# A comparison of density and volume per atom across crystals that contain selenium

For 18 crystals that contain selenium, the density and volume per atom were calculated with PBEsol using VASP 6.6.1, and the results are gathered in the following table. The mean atomic mass listed in the table is not a result of the calculations but follows directly from the chemical formula.

| crystal | mean atomic mass (u) | density (g/cm³) | volume per atom (Å³) |
|---|---|---|---|
| PbSeO (P2_13) | 100.72 | 8.65 | 19.331 |
| CsSeO4 (I4_1/amd) | 45.98 | 3.85 | 19.805 |
| Cd4TeSeS2 (Cm) | 90.04 | 5.37 | 27.829 |
| W5Se8 (C2/m) | 119.31 | 10.34 | 19.160 |
| Zn2Pb6Te5Se3 (Amm2) | 140.55 | 7.92 | 29.471 |
| ZnCd3TeSe2S (Amm2) | 90.03 | 5.49 | 27.207 |
| GaInCdSe4 (P222) | 87.55 | 5.41 | 26.851 |
| ZnCdSe4 (P2_1/c) | 82.28 | 6.19 | 22.072 |
| Y4Se3S (Pm-3m) | 78.07 | 5.79 | 22.377 |
| Mg5HgTe2Se3S (Cm) | 70.52 | 4.17 | 28.085 |
| MoSnSe4 (I-4) | 88.42 | 4.93 | 29.778 |
| LuVSe4 (I4_1/amd) | 90.30 | 5.78 | 25.931 |
| MnZnSe2 (Cm) | 69.56 | 5.04 | 22.920 |
| Cd2Hg2TeSe3 (Pm) | 123.81 | 6.85 | 30.021 |
| ScInSeO2 (P2/m) | 54.15 | 5.39 | 16.676 |
| Hg3Se2 (P-42_1m) | 151.94 | 9.47 | 26.646 |
| Ag6AsPSe8 (Pm) | 86.56 | 6.05 | 23.737 |
| ZrTiSe4 (I-4m2) | 75.83 | 5.35 | 23.535 |

Within this set, W5Se8 has the highest density, at 10.34 g/cm³, whereas CsSeO4 has the lowest density, at 3.85 g/cm³. As a rough tendency, rather than a strict rule, the density is higher for those crystals whose mean atomic mass is higher.

An exception can be seen in Cd4TeSeS2 compared with ZnCdSe4, since Cd4TeSeS2 has a higher mean atomic mass (90.04 u as opposed to 82.28 u) but a lower density (5.37 g/cm³ as opposed to 6.19 g/cm³). That Cd4TeSeS2 is less dense than ZnCdSe4 even though its atoms are heavier is explained by the room they occupy: 27.829 Å³ per atom in Cd4TeSeS2, compared with 22.072 Å³ in ZnCdSe4. Another case runs against the trend. Although the mean atomic mass of MoSnSe4 is higher than that of Y4Se3S (88.42 u versus 78.07 u), the density of MoSnSe4 is lower, at 4.93 g/cm³ compared with 5.79 g/cm³. The lower density of MoSnSe4 compared with Y4Se3S, despite its heavier atoms, follows from the volume per atom, which is 29.778 Å³ for MoSnSe4 and only 22.377 Å³ for Y4Se3S.

These results say nothing about whether each crystal can be made in practice, and some of the structures considered are purely hypothetical.